Calculated lattice parameter b and lattice parameter a for crystals of space group Fmm2 that contain selenium

For 8 crystals of space group Fmm2 that contain selenium, we calculated the lattice parameter b and lattice parameter a with SevenNet-l3i5, using SevenNet 0.13.0. The results are collected in the table that follows.

| crystal | b (Å) | a (Å) |
|---|---|---|
| Al4P2TeSe | 10.1005 | 6.2146 |
| Ga2In2Te3Se | 12.1336 | 6.7249 |
| ZnCu2GeSe2S2 | 7.8190 | 7.6722 |
| ZnAg2GeSe2S2 | 7.9964 | 7.6957 |
| ZnAu2GeSe2S2 | 8.1130 | 7.7798 |
| CdCu2SiSe2S2 | 7.9903 | 7.9395 |
| Li2VSe2 | 8.5070 | 8.1582 |
| BaAg2GeSe2S2 | 10.0596 | 9.8156 |

The largest lattice parameter a belongs to BaAg2GeSe2S2 (9.8156 Å), while Al4P2TeSe has the smallest (6.2146 Å). The lattice parameter b does not appear to follow the lattice parameter a in any clear way for this set of crystals. Along ZnCu2GeSe2S2 7.6722 Å, ZnAg2GeSe2S2 7.6957 Å, ZnAu2GeSe2S2 7.7798 Å, which differ only in one element taken from successive rows of the same group, the lattice parameter a increases throughout.